Listed: mean nearest-neighbour distance and band gap of 10 sheets that contain sulfur. All values were calculated with LDA in CP2K.

| crystal | form | mean nearest-neighbour distance (Å) | band gap (eV) |
|---|---|---|---|
| Mo4Te2SeS5 | single layer | 2.4433 | 1.44 |
| BiSb3Te3S3 | single layer | 2.8309 | 0.78 |
| ZrPbS2F2 | 3 layers | 2.4000 | 0.00 |
| Ga6TeSe2S3 | single layer | 2.3976 | 1.85 |
| Ga2SeS | 2 layers | 2.3773 | 1.66 |
| Ga6Se5S | single layer | 2.3951 | 1.84 |
| Mo4Te4SeS3 | single layer | 2.5117 | 1.10 |
| Sn4SeS3 | single layer | 2.6051 | 0.78 |
| ZnGeS3 | single layer | 2.3275 | 0.00 |
| VSbS4 | single layer | 2.3743 | 0.00 |

No tendency linking the band gap to the mean nearest-neighbour distance can be made out from these values.